What follows is a table of 8 point defects in crystals that contain titanium. The change in volume per atom and distance to the site's neighbours in it were calculated at the r2SCAN level with the unnamed plane-wave code.

| crystal | crystal structure | defect | change in volume (%) | mean distance to neighbours (Å) |
|---|---|---|---|---|
| HfTiO4 | Pmc2_1 | Nb-doped, cell of 24 atoms | −0.248 | 1.925 |
| TiIrO4 | Cmmm | 6.25% N | 0.446 | 1.959 |
| Ti2O | CdI2 type | 5.56% N | 0.079 | 2.097 |
| Ti8C5 | R-3m | N-doped, cell of 52 atoms | −0.380 | 2.149 |
| Ti7TaC4 | R3m | Nb-doped, cell of 48 atoms | 0.087 | 2.155 |
| Zr2Ti3N5 | R-3m | 5% O | 0.215 | 2.240 |
| TiAl3 | Cu3Au type | Ge-doped, cell of 32 atoms | −0.027 | 2.800 |
| Zr3TiPt4Si4 | Pm | Pd-doped, cell of 24 atoms | 0.006 | 2.813 |

In this set, TiIrO4 with 6.25% N has the largest change in volume per atom, 0.446 %, and N-doped Ti8C5 the smallest, −0.380 %. There is no clear trend linking distance to the site's neighbours and change in volume per atom among the entries here.